## Density and band gap of crystals of three elements

I ran r2SCAN+rVV10 calculations in the unnamed plane-wave code for 18 crystals of three elements and collected their density and band gap in the table below.

\begin{tabular}{lrrr}
\hline
crystal & structure & density (g/cm³) & band gap (eV) \\
\hline
ThPtPb & P-62m & 14.5 & 0.00 \\
LuMnRh2 & Heusler & 11.3 & 0.00 \\
Hf3Ni2Si3 & Cmcm & 10.2 & 0.00 \\
ThCoSi3 & I4mm & 7.7 & 0.00 \\
Ge3PbO8 & Cmmm & 7.4 & 1.11 \\
PtWS4 & P2/m & 7.3 & 0.00 \\
TiNi6Si4 & P-6m2 & 6.6 & 0.00 \\
ScInN2 & P4/mmm & 6.5 & 1.04 \\
Nb4Te5S3 & Cm & 6.2 & 0.00 \\
Sc2InN3 & P4/mmm & 5.8 & 0.64 \\
InCuSe2 & P-4m2 & 5.8 & 0.00 \\
SrCu2O2 & I4\_1/amd & 5.7 & 2.03 \\
CaCo2O4 & Cmcm & 5.6 & 0.79 \\
TiGeO3 & cubic perovskite & 4.9 & 2.41 \\
AlGaO3 & Cm & 4.9 & 3.99 \\
SnSO4 & Pnma & 4.3 & 4.47 \\
V2Mn2O7 & C2/m & 4.0 & 0.43 \\
Ge2SnO6 & C222 & 3.7 & 3.28 \\
\hline
\end{tabular}

No crystal in the table exceeds ThPtPb in density (14.5 g/cm³), and none falls below Ge2SnO6 (3.7 g/cm³). Band gap and density broadly move in opposite directions. Most crystals with a larger band gap have a lower density. I find that Ge3PbO8 and InCuSe2 break the tendency. Ge3PbO8 has the larger band gap (1.11 eV to 0.00 eV), while its density, 7.4 g/cm³, is higher than that of InCuSe2, 5.8 g/cm³. SrCu2O2 and V2Mn2O7 do not follow the tendency either. With 2.03 eV against 0.43 eV, SrCu2O2 has the larger band gap, but its density is higher, at 5.7 g/cm³ compared with 4.0 g/cm³ for V2Mn2O7. Crystals that contain oxygen (8 of them) average 5.1 g/cm³ in density, while the remaining ones average 8.2 g/cm³.